For each of 10 single layers, the table gives energy above the bulk and mean nearest-neighbour distance. Values are results of PBE+D3(BJ) calculations carried out with GPAW 26.7.0.

| crystal | energy above the bulk (J/m²) | mean nearest-neighbour distance (Å) |
|---|---|---|
| PdBi2 | 1.05 | 2.962 |
| W2Te3Se | 0.63 | 2.688 |
| W3MoTe7S | 0.57 | 2.679 |
| WMoAs2I2 | 0.59 | 2.642 |
| TiPtTe3S | 0.58 | 2.544 |
| CrSiTe3 | 0.43 | 2.522 |
| HfPtSe3S | 0.49 | 2.519 |
| TiPdMoS6 | 0.57 | 2.385 |
| Si3Ge3As2P4 | 0.42 | 2.323 |
| Nb2O5 | 0.53 | 1.826 |

The largest mean nearest-neighbour distance in the table belongs to PdBi2 (2.962 Å), the smallest to Nb2O5 (1.826 Å). In general, the energy above the bulk is higher where the mean nearest-neighbour distance is larger. The relation is a tendency, not a rule. CrSiTe3 and TiPdMoS6 do not follow this tendency. CrSiTe3 has the larger mean nearest-neighbour distance (2.522 Å against 2.385 Å), but its energy above the bulk (0.43 J/m²) is lower than that of TiPdMoS6 (0.57 J/m²).